## Films with (110) faces: computed electron affinity, ionisation energy and minimum direct gap

Below you will find electron affinity, ionisation energy and minimum direct gap of 11 films with (110) faces. The numbers come from PBE+D3 calculations run in CP2K. Before these calculations, the structures were relaxed with a different method, PBE.

| crystal | crystal structure | film | electron affinity (eV) | ionisation energy (eV) | minimum direct gap (eV) |
|---|---|---|---|---|---|
| Cs2LiCl3(110) | Cmcm | 8.4 Å | 0.9 | 5.23 | 4.3 |
| AlN(110) | zinc blende | 9.3 Å | 3.0 | 5.72 | 3.0 |
| Cs2GaAgF6(110) | Fm-3m | 9.5 Å | 3.7 | 6.38 | 2.7 |
| MgTe(110) | zinc blende | 20.7 Å | 3.0 | 5.06 | 2.1 |
| NaLaO2(110) | I4_1/amd | 6.8 Å | 1.7 | 3.60 | 2.0 |
| BaSe(110) | rock salt | 18.9 Å | 2.3 | 3.90 | 1.7 |
| AgPS3(110) | C2/m | 17.0 Å | 4.3 | 5.74 | 1.6 |
| GeSnO4(110) | I4_1md | 7.0 Å | 6.5 | 8.09 | 1.6 |
| InCuSe2(110) | I-42d | 6.2 Å | 4.3 | 5.14 | 1.0 |
| Si2GeC(110) | Pmc2_1 | 12.0 Å | 4.1 | 4.92 | 1.0 |
| Sb4Te3Se3(110) | C2/m | 7.0 Å | 4.1 | 4.96 | 0.9 |

Cs2LiCl3(110) comes out on top for minimum direct gap with 4.3 eV, while Sb4Te3Se3(110) sits at the bottom with 0.9 eV. In most cases a larger minimum direct gap goes along with a smaller electron affinity. Compare GeSnO4(110) with Sb4Te3Se3(110): GeSnO4(110) has the larger minimum direct gap, 1.6 eV against 0.9 eV, and still its electron affinity is larger, 6.5 eV against 4.1 eV. Taking the 3 crystals that contain selenium as one group, their mean minimum direct gap is 1.2 eV, while the rest of the table averages 2.3 eV.